Calculated density of states near the Fermi level and volume per atom for 9 crystals that contain nickel (PBEsol, the unnamed code). Unlike the other columns, the mean atomic mass follows from the formula alone.

```
crystal              mean atomic mass (u)  DOS within 0.2 eV of the Fermi level (states/eV per atom)  volume per atom (Å³)
CoNi2PdSi2Ge2 (Pm)                     61                                                      0.289                13.051
Al3NiCuPt (P4mm)                       66                                                      0.302                12.988
Cd4Ni (I4/mmm)                        102                                                      0.468                21.290
Ba2CrNiO6 (P4/mmm)                     48                                                      0.671                12.200
Cd2Co3Ni3C2 (P-4m2)                    60                                                      0.718                10.880
Fe3NiSi2 (Amm2)                        47                                                      0.804                10.609
CdNi3C (Pm-3m)                         60                                                      0.816                11.030
Co3Ni4Cu3 (P3m1)                       60                                                      0.929                10.659
Ni6Pt (R-3m)                           78                                                      1.639                11.320
```

- Of all entries, Cd4Ni shows the largest volume per atom (21.290 Å³) and Fe3NiSi2 the smallest (10.609 Å³).
- There is a general tendency here for a higher mean atomic mass to go with a larger volume per atom.
- Cd2Co3Ni3C2 goes against this: its mean atomic mass is higher than that of Ba2CrNiO6 (60 u against 48 u), yet its volume per atom of 10.880 Å³ is smaller than the 12.200 Å³ of Ba2CrNiO6.